Below are 11 crystals that contain silver. Their phonon-limited resistivity at 300 K, electron–phonon coupling constant and electron mean free path at 300 K were calculated with r2SCAN. The program was the unnamed code. The mean atomic mass was not calculated. It is taken from the formula.

```
crystal,resistivity from phonons at 300 K (μΩ cm),mean atomic mass (u),electron–phonon coupling λ,electron mean free path at 300 K (nm)
AgAu3 (P-3m1),3,174.7,0.22,29
InAg2Au (P4/mmm),7,131.9,0.41,15
Cu3AgPt2 (P3m1),4,114.8,0.16,27
Ag3Sb (P-3m1),14,111.3,0.82,9
AgPd3 (I4/mmm),15,106.8,0.44,13
MgAg3 (P6_3/mmc),3,87.0,0.19,31
ScAg2 (I4/mmm),9,86.9,0.14,19
InCu4Ag (F-43m),8,79.5,0.35,13
Zr3Al3Ag2Pd (P-62m),52,75.2,0.25,6
Al3NiAg (P3m1),6,49.5,0.17,26
Al5Ag (Pmmm),5,40.5,0.46,15
```

Split the table into two groups. The 3 crystals that contain aluminium have a mean phonon-limited resistivity at 300 K of 21 μΩ cm. The rest have a mean of 8 μΩ cm. The electron mean free path at 300 K and the phonon-limited resistivity at 300 K tend to move in opposite directions. There may be exceptions. An exception is ScAg2. Its electron mean free path at 300 K of 19 nm is longer than the 15 nm of InAg2Au. Its phonon-limited resistivity at 300 K of 9 μΩ cm is higher than the 7 μΩ cm of InAg2Au.